### Gap between filled and empty levels, maximum atomic spin moment and distance to the site's neighbours across point defects in crystals that contain oxygen

The table below gives gap between filled and empty levels, maximum atomic spin moment and distance to the site's neighbours for 9 point defects in crystals that contain oxygen, all calculated with r2SCAN using the unnamed plane-wave code.

```json
[
  {"crystal": "HfTiPb2O6", "crystal structure": "P4mm", "defect": "Ga-doped, cell of 30 atoms", "gap between filled and empty levels (eV)": 1.3, "max. spin moment of an atom (μB)": 0.2, "mean distance to neighbours (Å)": 2.5834},
  {"crystal": "NaReO4", "crystal structure": "I4_1/a", "defect": "12.5% N", "gap between filled and empty levels (eV)": 0.8, "max. spin moment of an atom (μB)": 0.5, "mean distance to neighbours (Å)": 1.7922},
  {"crystal": "Y2O3", "crystal structure": "P-3m1", "defect": "5.56% As", "gap between filled and empty levels (eV)": 0.6, "max. spin moment of an atom (μB)": 0.4, "mean distance to neighbours (Å)": 2.7191},
  {"crystal": "MgO", "crystal structure": "rock salt", "defect": "12.5% Nb", "gap between filled and empty levels (eV)": 0.6, "max. spin moment of an atom (μB)": 1.7, "mean distance to neighbours (Å)": 2.2245},
  {"crystal": "PbSb2S3O3", "crystal structure": "Cm", "defect": "Sn-doped, cell of 27 atoms", "gap between filled and empty levels (eV)": 0.5, "max. spin moment of an atom (μB)": 0.3, "mean distance to neighbours (Å)": 2.0888},
  {"crystal": "Al3GaO6", "crystal structure": "Cm", "defect": "Cd-doped, cell of 40 atoms", "gap between filled and empty levels (eV)": 0.1, "max. spin moment of an atom (μB)": 0.4, "mean distance to neighbours (Å)": 2.0595},
  {"crystal": "MgCdSn2O6", "crystal structure": "R3", "defect": "Al-doped, cell of 40 atoms", "gap between filled and empty levels (eV)": 0.0, "max. spin moment of an atom (μB)": 0.1, "mean distance to neighbours (Å)": 1.9527},
  {"crystal": "In2CdO4", "crystal structure": "spinel", "defect": "Zn-doped, cell of 56 atoms", "gap between filled and empty levels (eV)": 0.0, "max. spin moment of an atom (μB)": 0.1, "mean distance to neighbours (Å)": 2.1040},
  {"crystal": "In2Si2O7", "crystal structure": "Fd-3m", "defect": "Zn-doped, cell of 44 atoms", "gap between filled and empty levels (eV)": 0.0, "max. spin moment of an atom (μB)": 0.1, "mean distance to neighbours (Å)": 1.9199}
]
```

I see a general tendency for a larger maximum atomic spin moment to go with a larger gap between filled and empty levels. One exception is Y2O3 with 5.56% As: its maximum atomic spin moment is larger than that of Ga-doped HfTiPb2O6 (0.4 μB against 0.2 μB), yet its gap between filled and empty levels is smaller (0.6 eV against 1.3 eV).